Nitrogen-doped crystals that contain oxygen: maximum atomic spin moment and gap between filled and empty levels

The table lists the maximum atomic spin moment and gap between filled and empty levels of 11 nitrogen-doped crystals that contain oxygen, calculated with mBJ in VASP. The crystal structures had been relaxed with r2SCAN beforehand.

| crystal | crystal structure | defect | max. spin moment of an atom (μB) | gap between filled and empty levels (eV) |
|---|---|---|---|---|
| LiCrO2 | R-3m | N-doped, cell of 28 atoms | 2.723 | 2.070 |
| Al2O3 | R-3 | N-doped, cell of 40 atoms | 0.579 | 4.162 |
| LiGaO2 | R-3m | N-doped, cell of 28 atoms | 0.578 | 3.431 |
| MgZn2O3 | P3m1 | N-doped, cell of 24 atoms | 0.630 | 0.000 |
| GeO2 | Pbcn | N-doped, cell of 24 atoms | 0.663 | 3.841 |
| HfO2 | P4_2/nmc | N-doped, cell of 24 atoms | 0.556 | 2.598 |
| AlInCdO4 | Imma | N-doped, cell of 28 atoms | 0.550 | 2.013 |
| Al2SiO5 | Pnma | N-doped, cell of 32 atoms | 0.603 | 4.443 |
| SiO2 | P3_221 | N-doped, cell of 27 atoms | 0.608 | 4.718 |
| HfGeO4 | I4_1/a | N-doped, cell of 24 atoms | 0.605 | 3.791 |
| In2Ge2O7 | C2/m | N-doped, cell of 33 atoms | 0.625 | 3.963 |

Between the gap between filled and empty levels and the maximum atomic spin moment there is no clear relation in this data. In the table, N-doped LiCrO2 has the largest maximum atomic spin moment, at 2.723 μB, and N-doped AlInCdO4 has the smallest maximum atomic spin moment, at 0.550 μB.